**Computed effective electron mass and minimum direct gap for crystals that contain arsenic**

Below are 14 crystals that contain arsenic with their effective electron mass and minimum direct gap, each calculated with r2SCAN using VASP 6.6.1.

```
crystal	electron mass (mₑ)	minimum direct gap (eV)
SiGeAs2O (P2_1)	0.375	1.42
Ba2TaAsO6 (Fm-3m)	0.693	2.58
Al3Ga3SbAs5 (Cm)	0.119	0.92
Al2Ga2Sb3As (Pm)	0.100	0.52
Ga3As2P (Cc)	0.076	1.39
Al2GaIn2As5 (R3m)	0.065	0.61
Al2GaBiAs2 (I-4m2)	0.054	0.70
Al4SbAs3 (P3m1)	0.175	1.03
Al5As4P (R3m)	0.320	2.59
AlGa2SbAs2 (I-4m2)	0.065	0.69
Al5InSb4As2 (P3m1)	0.104	0.70
AlB2As2P (P3m1)	0.356	1.91
Al2In4As5P (P3m1)	0.068	0.82
Mg2AsP7 (P1)	0.421	0.83
```

The minimum direct gap and the effective electron mass mostly rise together: a larger minimum direct gap usually comes with a larger effective electron mass. One exception involves Al2GaBiAs2 and Al2Ga2Sb3As. The minimum direct gap of Al2GaBiAs2 (0.70 eV) exceeds that of Al2Ga2Sb3As (0.52 eV), while its effective electron mass (0.054 mₑ) is smaller than that of Al2Ga2Sb3As (0.100 mₑ). The table places Ba2TaAsO6 at the top in effective electron mass with 0.693 mₑ and Al2GaBiAs2 at the bottom with 0.054 mₑ. A similar minimum direct gap does not mean a similar effective electron mass: Ba2TaAsO6 has 2.58 eV and 0.693 mₑ, Al5As4P has 2.59 eV and 0.320 mₑ. The 10 crystals that contain aluminium have a mean effective electron mass of 0.143 mₑ, the others a mean of 0.391 mₑ.

These calculations say nothing about whether every crystal listed here can be made, and some are known only on paper.